Calculated values (PBE, FLEUR) of the net spin moments per atom are listed for 13 crystals of three elements. The mean atomic mass follows directly from the formula and was not calculated.

```
crystal                mean atomic mass (u)  net moment per atom (μB)
MnNi5Ir6 (P4/mmm)                    125.14                       0.1
LuMn6Sn6 (P6/mmm)                     93.60                       1.0
Fe4Co3Pt (P4/mmm)                     74.41                       2.1
CeClO (P4/nmm)                        63.86                       0.3
MnCoAs (half-Heusler)                 62.93                       1.0
NaCrSe2 (R-3m)                        58.23                       0.8
Mn2Co3Ni3 (P4mm)                      57.84                       1.3
Fe8Co7Ni (P4/mmm)                     57.37                       2.2
Mn3PdN (Pm-3m)                        57.05                       1.9
AlFe2Co3 (P-3m1)                      52.58                       1.6
AlNi6Si (P4/mmm)                      50.90                       0.1
FeCo2Si (Heusler)                     50.45                       1.4
MgFeO2 (Pmmm)                         28.04                       0.0
```

Net spin moment per atom and mean atomic mass appear unrelated in these data.